Films that contain titanium: mean nearest-neighbour distance and surface energy

Set: 13 films that contain titanium. Quantities: mean nearest-neighbour distance and surface energy. Source: PET-OMAD-S calculations in UPET 0.3.1.

| crystal | crystal structure | film | mean nearest-neighbour distance (Å) | surface energy (J/m²) |
|---|---|---|---|---|
| TiAl4(11-20) | R-3m | 4.4 Å | 2.7221 | 1.33 |
| LaTiAl4(11-20) | P6/mmm | 8.9 Å | 2.7166 | 0.98 |
| TiNbAl6(010) | C2/m | 7.7 Å | 2.6746 | 1.96 |
| TiOs(110) | CsCl type | 6.5 Å | 2.6072 | 2.96 |
| TiRu(110) | CsCl type | 17.2 Å | 2.5982 | 2.61 |
| TiTaSi2Ge2(100) | C2 | 6.4 Å | 2.5673 | 1.91 |
| TiPdGe(10-10) | P-62m | 3.8 Å | 2.5359 | 1.86 |
| Ti5Ru4W(101) | P4/mmm | 9.0 Å | 2.5323 | 3.02 |
| HfTiSi2(11-20) | R-3m | 5.7 Å | 2.5025 | 2.10 |
| HfTiSi4(010) | Amm2 | 5.4 Å | 2.4989 | 2.10 |
| TiPtSi(110) | half-Heusler | 10.4 Å | 2.4690 | 2.19 |
| TiSnS4(110) | Imma | 5.0 Å | 2.3430 | 0.35 |
| Ti2N(001) | I4_1/amd | 4.4 Å | 2.0613 | 1.80 |

No clear trend links the mean nearest-neighbour distance to the surface energy here. The surface energy spans from 0.35 J/m² for TiSnS4(110) to 3.02 J/m² for Ti5Ru4W(101). Mean surface energy: 1.42 J/m² for the 3 crystals that contain aluminium, 2.09 J/m² for the others.